### Table of lattice parameter a and band gap: crystals of space group Pn-3m

Here are the lattice parameter a and band gap of 8 crystals of space group Pn-3m. None of these values is taken from experiment: each comes from my own LDA calculation in SIESTA.

```
crystal,a (Å),band gap (eV)
Mg3Sb2,6.5602,0.225
Mg3P2,5.9715,1.043
NaLi3S2,5.8886,3.425
Zn3P2,5.5481,0.000
In2O,5.0150,0.000
Na2O,4.9179,0.663
Cu2O,4.1805,0.650
Li2O,4.1300,2.721
```

Sorting the crystals by lattice parameter a does not bring their band gap into any recognisable order.

With LDA, calculated band gaps usually come out smaller than measured values.